# Crystals of three elements: density of states near the Fermi level and formation energy

The table below holds 7 crystals of three elements. Its columns give the density of states near the Fermi level and formation energy. The values come from calculations with rVV10 in VASP 6.6.1.

| crystal | structure | DOS within 0.2 eV of the Fermi level (states/eV per atom) | formation energy (eV/atom) |
|---|---|---|---|
| ReMoO6 | Amm2 | 0.202 | -1.87 |
| Ni2PtSi6 | P-3m1 | 0.312 | -0.23 |
| CuGeO2 | P4/nmm | 0.272 | -0.90 |
| GePb2C2 | R3m | 0.379 | 0.95 |
| HfTiSe6 | Pm | 0.219 | -0.86 |
| In4BiSb3 | I4mm | 0.334 | 0.03 |
| GeSn3Pb4 | P2 | 0.243 | 0.20 |

The formation energy is highest for GePb2C2 (0.95 eV/atom). It is lowest for ReMoO6 (-1.87 eV/atom). Crystals with a higher formation energy mostly have a higher density of states near the Fermi level as well. This is a tendency, not a strict rule. One exception is GeSn3Pb4 against Ni2PtSi6. GeSn3Pb4 has the higher formation energy (0.20 eV/atom against -0.23 eV/atom). Yet its density of states near the Fermi level is lower: 0.243 states/eV per atom against 0.312 states/eV per atom.